### Table of transverse speed of sound, shear modulus and Poisson's ratio for crystals of space group P4/mmm that contain silicon

The table below lists the transverse speed of sound, shear modulus and Poisson's ratio of 11 crystals of space group P4/mmm that contain silicon, all calculated with PET-OMAD-S in UPET.

| crystal | transverse speed of sound (km/s) | shear modulus (GPa) | Poisson's ratio |
|---|---|---|---|
| WMoSi4 | 4.5 | 163.64 | 0.19 |
| TiRu2Si | 3.9 | 136.79 | 0.26 |
| V2SiC | 4.4 | 101.60 | 0.28 |
| Nb2SiC | 3.6 | 89.98 | 0.31 |
| Ta2SiC | 2.7 | 89.97 | 0.32 |
| Co2RuSi3 | 3.4 | 89.27 | 0.33 |
| CoNiSi4 | 4.0 | 79.17 | 0.30 |
| Pt8SiGe3 | 1.9 | 55.13 | 0.37 |
| Co2IrSi3 | 2.4 | 53.62 | 0.40 |
| LaMg4Si3 | 3.2 | 31.74 | 0.28 |
| InAg6Si | 1.5 | 21.06 | 0.41 |

WMoSi4 has the highest shear modulus here, 163.64 GPa, while InAg6Si has the lowest shear modulus, 21.06 GPa. The shear modulus and the transverse speed of sound mostly rise together here. Nb2SiC and CoNiSi4 go against this. Although Nb2SiC has the higher shear modulus of the two, 89.98 GPa against 79.17 GPa, its transverse speed of sound is lower, 3.6 km/s against 4.0 km/s. A similar exception appears for Pt8SiGe3 and LaMg4Si3. Here the shear modulus of Pt8SiGe3 is higher, 55.13 GPa against 31.74 GPa for LaMg4Si3, but the transverse speed of sound of Pt8SiGe3 is lower: 1.9 km/s compared with 3.2 km/s.